## Density of states near the Fermi level and work function for a set of films that contain germanium

The table lists 12 films that contain germanium with their density of states near the Fermi level and work function. We calculate all values with PBE in SIESTA. All structures are first relaxed with PBEsol. Only then do we compute the values.

| crystal | crystal structure | film | DOS within 0.2 eV of the Fermi level (states/eV per atom) | work function (eV) |
|---|---|---|---|---|
| CaMn2Ge2(100) | I4/mmm | 5.9 Å | 0.67 | 3.40 |
| MgScGe2(010) | Amm2 | 8.1 Å | 0.55 | 3.65 |
| LaPt2SiGe(010) | Pmm2 | 15.1 Å | 0.50 | 3.83 |
| ScAgGe(10-10) | P-62m | 3.9 Å | 1.02 | 3.84 |
| LiTlGe(10-10) | P6_3mc | 11.7 Å | 0.23 | 3.88 |
| GeP3(10-11) | R-3m | 5.1 Å | 0.22 | 4.03 |
| WSiGe(110) | I4mm | 11.5 Å | 0.60 | 4.15 |
| CoGe(100) | C2/m | 17.1 Å | 0.68 | 4.20 |
| CoNiSiGe(010) | P2_1/m | 4.9 Å | 0.66 | 4.42 |
| Ni2SiGe(100) | P2_1 | 13.8 Å | 0.41 | 4.44 |
| PdPtSiGe(100) | Pmn2_1 | 5.3 Å | 0.45 | 4.48 |
| NiPtSiGe(010) | Pmc2_1 | 5.9 Å | 0.63 | 4.50 |

In this table the work function and the density of states near the Fermi level show no clear relation. The mean work function is 4.45 eV for the 3 crystals that contain nickel and 3.94 eV for all others.